This table holds calculated values of elastic constant C13, elastic constant C44, elastic constant C12 and mean nearest-neighbour distance for 12 crystals that contain carbon. The calculations used PET-OMAD-S and were run in UPET.

```
crystal    structure  C13 (GPa)  C44 (GPa)  C12 (GPa)  mean nearest-neighbour distance (Å)
TaGaC2        P6_3mc      99.38      42.80     143.50                               2.0214
ZrTa5C6        P-3m1     211.90     210.38     164.47                               2.2264
Ti3VWC5          R3m     190.71     185.92     152.76                               2.1225
HfMoC2         P-3m1     193.42     147.91     114.93                               2.2429
TaSi2Ge2C       P3m1      33.73       0.01      98.64                               2.1782
GePb4C3        P-4m2      55.38      39.08      43.52                               2.3552
Ta5Nb3C8         R3m     222.23     192.49     177.95                               2.2150
SnC         wurtzite      53.43      64.62      81.99                               2.1773
NaTi2PC         P4mm      17.28       7.97      73.20                               2.2380
YC2           I4/mmm      20.41      15.90      88.62                               1.6754
Zr6CN3            R3      84.94     101.29     114.46                               2.2530
HfVMoC2          R3m     142.57      75.96     111.22                               2.1199
```

The mean nearest-neighbour distance and the elastic constant C12 show no clear relation in this table.